## Results: band gaps of crystals that contain bismuth

In the table, 8 crystals that contain bismuth are listed together with their band gaps, obtained from PBE+D3 calculations performed in Quantum ESPRESSO 7.5. All structures were relaxed beforehand with PBE, and these geometries were kept for the present calculations. The mean atomic mass in the table is not a calculated result but follows from the chemical formula.

| crystal | structure | mean atomic mass (u) | band gap (eV) |
|---|---|---|---|
| LaAl2BiO6 | P4_2/mcm | 49.78 | 2.81 |
| Na3BiO4 | P2/c | 42.74 | 1.04 |
| Na6BiSbO8 | P2 | 37.29 | 1.21 |
| Al2In3BiAs4 | R3m | 90.71 | 0.00 |
| In4Bi3Sb | Pmma | 151.00 | 0.00 |
| LaAl2BiO6 | P4/nbm | 49.78 | 2.88 |
| Cu3BiS3 | P2_12_12_1 | 70.83 | 0.63 |
| NaBiO2 | C2/c | 65.99 | 1.19 |

When the crystals are compared in pairs, the one with the higher mean atomic mass usually has the smaller band gap. This does not hold for LaAl2BiO6 (P4/nbm) compared with Na6BiSbO8. With a higher mean atomic mass, 49.78 u versus 37.29 u, LaAl2BiO6 (P4/nbm) nonetheless has a larger band gap, 2.88 eV versus 1.21 eV. Averaged over the 5 crystals that contain oxygen, the band gap is 1.83 eV. For the remaining crystals the mean is 0.21 eV.